A table of effective hole mass and band gap for crystals that contain hafnium

This table summarizes effective hole mass and band gap of 20 crystals that contain hafnium, as computed at the WC level with SIESTA 5.4.2. Geometry relaxation had been carried out with PBEsol before these calculations. Mean atomic masses follow directly from the chemical formulae and were not computed.

```
crystal             hole mass (mₑ)  band gap (eV)  mean atomic mass (u)
HfPbO3 (P4mm)                 0.55           2.16                 86.74
ZrHfPb2O6 (I4mm)              0.56           2.12                 78.01
ZrHfPb2O6 (P4mm)              0.57           2.12                 78.01
SrHf2SnO6 (Pmm2)              0.72           2.77                 65.93
HfSi4C5 (R3m)                 0.72           1.17                 35.09
HfSiC2 (P3m1)                 0.73           0.95                 57.65
SrHf2PbO6 (Pmm2)              0.73           3.40                 74.78
Sr3Hf2SnO9 (P-3m1)            1.18           4.20                 58.84
Sr3HfSnO7 (I4mm)              1.33           2.90                 56.00
Sr3ZrHfO7 (I4mm)              1.35           3.21                 53.71
Sr3HfTiO7 (I4mm)              1.39           1.83                 50.10
HfSiGe2O8 (Immm)              1.57           2.13                 39.99
HfSiGeSnO8 (Imm2)             1.58           2.08                 43.83
HfSiSn2O8 (Immm)              1.64           1.88                 47.67
HfTi2GeO8 (I-4m2)             1.89           1.54                 39.57
ZrHf2TiO8 (P2/m)              1.90           2.28                 52.01
HfMoO5 (C2/m)                 1.99           1.80                 50.63
HfSi2GeO8 (I-4m2)             1.99           1.38                 36.27
Zr2HfSiO8 (I-4)               2.04           4.09                 43.08
HfSiO4 (I4_1/amd)             2.22           5.20                 45.10
```

With 2.22 mₑ, the effective hole mass of HfSiO4 is the largest in the set. At the other end, HfPbO3 has 0.55 mₑ. In general, effective hole mass falls as mean atomic mass rises in this set. Compared with HfSi4C5, ZrHf2TiO8 has a higher mean atomic mass (52.01 u versus 35.09 u) and yet a larger effective hole mass (1.90 mₑ versus 0.72 mₑ). The 4 crystals that contain lead have a mean effective hole mass of 0.60 mₑ, the others 1.51 mₑ. As is common for WC, the calculated band gaps are usually smaller than measured ones.